Here we look at 8 crystals that contain platinum. For each one the table gives bulk modulus, mean nearest-neighbour distance and density, calculated with PET-MAD-S 1.6 using UPET.

| crystal | structure | bulk modulus (GPa) | mean nearest-neighbour distance (Å) | density (g/cm³) |
|---|---|---|---|---|
| AgPtW3Mo3 | Pmmm | 230 | 2.785 | 15.2 |
| NbCuPtRu | P4mm | 209 | 2.636 | 12.7 |
| Pd2Pt4Ge3 | Amm2 | 155 | 2.503 | 14.5 |
| AlCu2Pt | P-3m1 | 150 | 2.584 | 10.8 |
| Pt4SiSn3 | Pm | 129 | 2.581 | 13.1 |
| ZrPtGe | P-43m | 105 | 2.701 | 9.6 |
| LaPtSb | P-6m2 | 83 | 2.885 | 9.9 |
| ZnGa8Pt | C222 | 71 | 2.544 | 7.3 |

For the bulk modulus, the two ends of the range are AgPtW3Mo3 and ZnGa8Pt. AgPtW3Mo3 sits at the top with 230 GPa, and ZnGa8Pt sits at the bottom with 71 GPa. For most crystals here, the bulk modulus and the density change in the same direction. A higher bulk modulus usually comes with a higher density. Not every pair fits. Compare NbCuPtRu (bulk modulus 209 GPa, density 12.7 g/cm³) with Pd2Pt4Ge3 (bulk modulus 155 GPa, density 14.5 g/cm³). The bulk modulus is higher for NbCuPtRu, and yet the density is lower.